Each of the 6 tantalum-doped crystals in the table has its change in volume per atom and maximum gap near the Fermi level listed, as calculated with r2SCAN+D3(BJ) in the unnamed code.

| crystal | crystal structure | defect | change in volume (%) | max. gap near the Fermi level (eV) |
|---|---|---|---|---|
| NbGaO4 | P2/c | Ta-doped, cell of 48 atoms | −0.08 | 3.65 |
| HfNb3O6 | R-3 | Ta-doped, cell of 40 atoms | −0.53 | 0.91 |
| W4Te3S5 | Cm | Ta-doped, cell of 24 atoms | 0.42 | 0.67 |
| Mo4Se5S3 | Cm | Ta-doped, cell of 24 atoms | 0.37 | 0.48 |
| Mg3Nb6O11 | P-3m1 | Ta-doped, cell of 40 atoms | 0.00 | 0.43 |
| TiSnSe2S2 | P3m1 | Ta-doped, cell of 24 atoms | −0.17 | 0.33 |

Ta-doped NbGaO4 tops the table in maximum gap near the Fermi level with 3.65 eV, while Ta-doped TiSnSe2S2 comes last with 0.33 eV. The changes in volume per atom do not follow the maximum gaps near the Fermi level in any recognisable pattern. The 3 crystals that contain niobium have a mean maximum gap near the Fermi level of 1.66 eV. The others average 0.49 eV.